## On the Poisson's ratio and lattice parameter a of crystals of space group P6/mmm that contain germanium

The table lists Poisson's ratio and lattice parameter a for 7 crystals of space group P6/mmm that contain germanium, calculated with MACE-MPA-0 in MACE. The column of mean atomic mass needs no calculation, since the formula fixes it.

```
crystal	Poisson's ratio	a (Å)	mean atomic mass (u)
TaCo6Ge6	0.32	5.0521	74.64
GaRh3Ge2	0.31	5.4552	87.29
GaIr3Ge2	0.33	5.4489	131.94
GaCo3Ge2	0.27	5.0345	65.30
NbCo6Ge6	0.31	5.0696	67.87
YMn6Si2Ge2Sn2	0.23	5.2274	65.95
MnCoGe2	0.26	5.0140	64.78
```

A higher mean atomic mass mostly goes with a higher Poisson's ratio. An exception: GaRh3Ge2 has the higher mean atomic mass (87.29 u against 74.64 u for TaCo6Ge6) but a lower Poisson's ratio (0.31 against 0.32). The Poisson's ratio spans from 0.23 for YMn6Si2Ge2Sn2 to 0.33 for GaIr3Ge2.